Using MACE 0.3.16 with MACE-MPA-0, the density, longitudinal speed of sound and bulk modulus of 10 crystals of space group Immm were calculated, and they are listed in the following table.

```
crystal     density (g/cm³)  longitudinal speed of sound (km/s)  bulk modulus (GPa)
Cu4Pt                11.639                                 4.4                 156
NaLi5MnCl8            2.229                                 4.8                  29
CoPt2Si6              7.479                                 5.0                 150
CoNi5Pt2             12.471                                 5.3                 219
Lu2In3N5              9.782                                 5.7                 170
Co4Rh                 9.543                                 6.1                 210
Nb2CuSi2              7.087                                 7.1                 217
Mg2NiO3               4.472                                 8.1                 157
LuTiB4                7.447                                 8.6                 242
MoB4                  5.349                                10.2                 273
```

Among these crystals, the bulk modulus is highest for MoB4 (273 GPa) and lowest for NaLi5MnCl8 (29 GPa). The longitudinal speed of sound and the bulk modulus tend to rise together: a higher longitudinal speed of sound usually goes with a higher bulk modulus. Mg2NiO3 and CoNi5Pt2 break the pattern. The longitudinal speed of sound is 8.1 km/s for Mg2NiO3 and 5.3 km/s for CoNi5Pt2, yet the bulk modulus of Mg2NiO3, 157 GPa, is lower than the 219 GPa of CoNi5Pt2.